The table below lists the volume per atom, density, density of states near the Fermi level and formation energy of 16 crystals that contain arsenic, as calculated with PBEsol in VASP 6.6.1.

| crystal | structure | volume per atom (Å³) | density (g/cm³) | DOS within 0.2 eV of the Fermi level (states/eV per atom) | formation energy (eV/atom) |
|---|---|---|---|---|---|
| Al4AsP3 | R-3m | 16.50 | 3.469 | 0.293 | −0.336 |
| CoAuSi2As2 | R3m | 16.53 | 7.732 | 0.587 | −0.020 |
| LaCo2As2 | I4/mmm | 16.59 | 8.141 | 0.565 | −0.805 |
| TiAs | rock salt | 16.83 | 6.056 | 0.751 | −0.880 |
| Li2AlGa2As | P3m1 | 17.64 | 4.005 | 0.205 | −0.258 |
| CuAsS2 | P-4m2 | 18.82 | 4.469 | 0.266 | −0.046 |
| Al2Ga2As3N | Pm | 19.35 | 4.635 | 0.033 | −0.331 |
| CaCuAs | I4_1md | 19.71 | 5.014 | 0.304 | −0.767 |
| MgZrAs2 | R-3m | 20.33 | 5.419 | 0.211 | −0.813 |
| YSc3As4 | R-3m | 20.82 | 5.218 | 0.137 | −1.443 |
| BaNi2BiAs | I4mm | 21.67 | 8.255 | 0.719 | −0.479 |
| Y2AlAs3 | P-6m2 | 22.46 | 5.294 | 0.205 | −0.934 |
| Ce2GaSb4As | I4mm | 23.66 | 8.001 | 0.936 | −0.591 |
| Al4GaBiAs4 | R3m | 24.46 | 4.659 | 0.061 | −0.286 |
| ZrAlTlAs2 | P-4m2 | 26.28 | 5.970 | 0.747 | −0.208 |
| BaInAs | P6_3/mmc | 30.58 | 5.920 | 0.535 | −0.618 |

Looking down the column for density of states near the Fermi level, we find the highest value for Ce2GaSb4As (0.936 states/eV per atom) and the lowest for Al2Ga2As3N (0.033 states/eV per atom). Crystals with a higher density of states near the Fermi level mostly have a higher density as well. The tendency has exceptions. One is Al4AsP3, which has a higher density of states near the Fermi level than YSc3As4 (0.293 states/eV per atom against 0.137 states/eV per atom) but a density of 3.469 g/cm³, lower than the 5.218 g/cm³ of YSc3As4. Whether all of these crystals can be made is not something calculations of this sort can settle. Some of them exist only on paper.